## Overview of the surface energy and mean nearest-neighbour distance of films that contain nickel

Using MACE 0.3.16 with MACE-MPA-0, I obtained the surface energy and mean nearest-neighbour distance of 18 films that contain nickel, listed in the table below.

| crystal | crystal structure | film | surface energy (J/m²) | mean nearest-neighbour distance (Å) |
|---|---|---|---|---|
| VNiPt(010) | Imm2 | 9.1 Å | 2.560 | 2.544 |
| NiCu2Sn(001) | Cmcm | 4.3 Å | 0.900 | 2.535 |
| La2NiS4(100) | I4/mmm | 7.0 Å | 0.443 | 2.528 |
| Ni2Pd(100) | Immm | 6.5 Å | 1.984 | 2.464 |
| SrNi2As2(101) | I4/mmm | 3.9 Å | 0.642 | 2.457 |
| FeNi(110) | P4/nmm | 7.0 Å | 2.465 | 2.441 |
| AlNi(11-20) | R-3m | 5.5 Å | 1.592 | 2.432 |
| Ni4Pd(10-11) | R-3m | 6.7 Å | 2.201 | 2.425 |
| BaNi2P2(101) | I4/mmm | 11.3 Å | 0.852 | 2.420 |
| Fe3Ni2(0001) | R-3m | 12.3 Å | 2.581 | 2.399 |
| ThNi2P2(100) | P4/nmm | 6.1 Å | 1.181 | 2.397 |
| Ni2SiGe(100) | P2_1 | 18.2 Å | 0.717 | 2.378 |
| NiPdSi2(110) | Pmm2 | 4.6 Å | 0.815 | 2.377 |
| TiNiSi(010) | Pnma | 7.3 Å | 2.398 | 2.373 |
| NiGe(010) | Pnma | 5.2 Å | 1.370 | 2.349 |
| NiRuSi2(010) | Pmn2_1 | 10.9 Å | 2.385 | 2.347 |
| LuNi4P2(001) | P4_2/mnm | 8.9 Å | 1.810 | 2.320 |
| CoNiSiGe(010) | Pmc2_1 | 17.5 Å | 1.972 | 2.293 |

I obtain the highest surface energy for Fe3Ni2(0001), with 2.581 J/m², and the lowest for La2NiS4(100), with 0.443 J/m². For these crystals, knowing the surface energy says little about the mean nearest-neighbour distance.